# Table of band gap, density of states near the Fermi level and formation energy, crystals of four elements

The table gives band gap, density of states near the Fermi level and formation energy of 6 crystals of four elements. These are calculated values, obtained with HSE06 in the unnamed plane-wave code. Unlike the other columns, mean atomic mass is not a calculated value. It is set by the formula.

```
crystal     structure  band gap (eV)  DOS within 0.2 eV of the Fermi level (states/eV per atom)  mean atomic mass (u)  formation energy (eV/atom)
Ba2TiRuO6      P4/mmm           0.00                                                      0.087                    52                     -2.5306
CoPtSiGe       Pmc2_1           0.00                                                      0.114                    89                     -0.4677
TaNb3CN3         P3m1           0.00                                                      0.236                    64                     -0.5920
Ba2CeRuO6       Fm-3m           0.00                                                      0.260                    61                     -2.5943
TaMo3CN3         P3m1           0.00                                                      0.384                    65                     -0.0886
CuAuPd4Sn2       Pmmm           0.00                                                      0.431                   115                     -0.4828
```

- In most cases, a higher mean atomic mass goes with a higher formation energy.
- An exception: CuAuPd4Sn2 has a higher mean atomic mass than TaMo3CN3 (115 u, 65 u), but a lower formation energy (-0.4828 eV/atom, -0.0886 eV/atom).
- The formation energy ranges from -2.5943 eV/atom for Ba2CeRuO6 to -0.0886 eV/atom for TaMo3CN3.

Some of these crystals exist only on paper. Calculations like these do not show which ones can be made.